### Crystals that contain copper: volume per atom and density

The table lists the volume per atom and density of 14 crystals that contain copper. All values were calculated with AM05 in SIESTA.

| crystal | volume per atom (Å³) | density (g/cm³) |
|---|---|---|
| LiCu4S4 (P-3m1) | 15.322 | 4.689 |
| Cu6SiSn (Pmm2) | 12.741 | 8.603 |
| NiCu2Sn (P2_1/m) | 13.389 | 9.441 |
| InCuSeS (P-4) | 23.021 | 5.219 |
| Cu3TeS3Cl (R3m) | 19.831 | 4.709 |
| AlCuAg2 (I-4m2) | 14.751 | 8.619 |
| CdCu2SnTe2S2 (Fmm2) | 25.146 | 5.593 |
| TiCu6W (Pmm2) | 12.252 | 10.384 |
| CuS (P6_3mc) | 17.127 | 4.635 |
| CuSn (CsCl type) | 18.137 | 8.343 |
| InCuO2 (I-42d) | 13.957 | 6.257 |
| Al2Cu2Ag (R3m) | 14.037 | 6.836 |
| InCu2 (C2/m) | 14.657 | 9.136 |
| Cu2ZnSnS4 (I-42m) | 19.884 | 4.587 |

Volume per atom and density mostly run in opposite directions. A larger volume per atom usually comes with a lower density. An exception is CdCu2SnTe2S2. Its volume per atom of 25.146 Å³ is larger than the 17.127 Å³ of CuS. Its density of 5.593 g/cm³ is higher than the 4.635 g/cm³ of CuS. Heavier atoms make CdCu2SnTe2S2 denser than CuS. The mean atomic mass is 84.7 u for CdCu2SnTe2S2 and 47.8 u for CuS. This more than offsets the larger volume per atom of CdCu2SnTe2S2. The volume per atom ranges from 12.252 Å³ for TiCu6W to 25.146 Å³ for CdCu2SnTe2S2.